### Films that contain nickel: density of states near the Fermi level and work function

This table holds calculated density of states near the Fermi level and work function for 12 films that contain nickel. The method is optB88-vdW, the program SIESTA. The crystal structures come from an earlier relaxation with PBE.

| crystal | crystal structure | film | DOS within 0.2 eV of the Fermi level (states/eV per atom) | work function (eV) |
|---|---|---|---|---|
| NiRe3(0001) | P6_3/mmc | 6.6 Å | 1.0 | 5.2 |
| Ni3P2Cl2(010) | C2/m | 6.3 Å | 0.5 | 5.5 |
| NiPtSi2(010) | Pmc2_1 | 5.9 Å | 0.6 | 4.7 |
| Ta2Ni(101) | I4/mcm | 9.6 Å | 1.1 | 4.0 |
| Al2Ni(010) | P2_1/m | 5.6 Å | 0.6 | 4.1 |
| Ni3Sn(0001) | P6_3/mmc | 4.3 Å | 1.5 | 4.7 |
| Ni3Sn4(110) | C2/m | 7.7 Å | 0.7 | 4.4 |
| AlNiAg(110) | I4mm | 6.4 Å | 0.4 | 4.5 |
| Cd2Ni3Sn2(001) | C2/m | 4.9 Å | 0.7 | 4.3 |
| NiPdGe2(100) | Pmn2_1 | 14.3 Å | 0.4 | 4.6 |
| CoNiSiGe(001) | P2_1/m | 11.9 Å | 0.6 | 4.5 |
| Ni3Ir(11-20) | R-3m | 5.2 Å | 2.2 | 4.7 |

Sorting by density of states near the Fermi level leaves the work function without any clear pattern.